Calculated with HSE06@PBE in GPAW 26.7.0, the band gaps of 16 crystals that contain nitrogen are listed here. Relaxation of the structures was done earlier, with PBEsol. The mean atomic masses are fixed by the formulas and were not calculated.

| crystal | structure | band gap (eV) | mean atomic mass (u) |
|---|---|---|---|
| AlBN2 | P-6m2 | 3.3 | 16 |
| Li3GaN2 | I4_1/amd | 2.7 | 20 |
| B8P7N | P3m1 | 1.5 | 20 |
| ZnSiN2 | R-3m | 3.6 | 30 |
| YAl2GaN4 | P2/m | 1.9 | 34 |
| Rb2S3N2O3 | Pm | 2.3 | 34 |
| Sr2BN2Cl | R-3m | 3.6 | 42 |
| GaN | R-3m | 1.7 | 42 |
| CaSbCN | R3m | 0.8 | 47 |
| MgGaInSnN4 | Pm | 1.6 | 48 |
| AlIn2N3 | I-4m2 | 1.5 | 50 |
| Y2InN3 | Immm | 2.4 | 56 |
| Hf3Ge3N8 | R3 | 2.3 | 62 |
| CsTeCN | Pnma | 4.0 | 72 |
| La2AsN | P3m1 | 1.6 | 92 |
| Ba2BrN | R-3m | 2.0 | 92 |

In these data, band gap does not follow mean atomic mass in any clear way. Of all entries, CsTeCN has the largest band gap (4.0 eV) and CaSbCN the smallest (0.8 eV).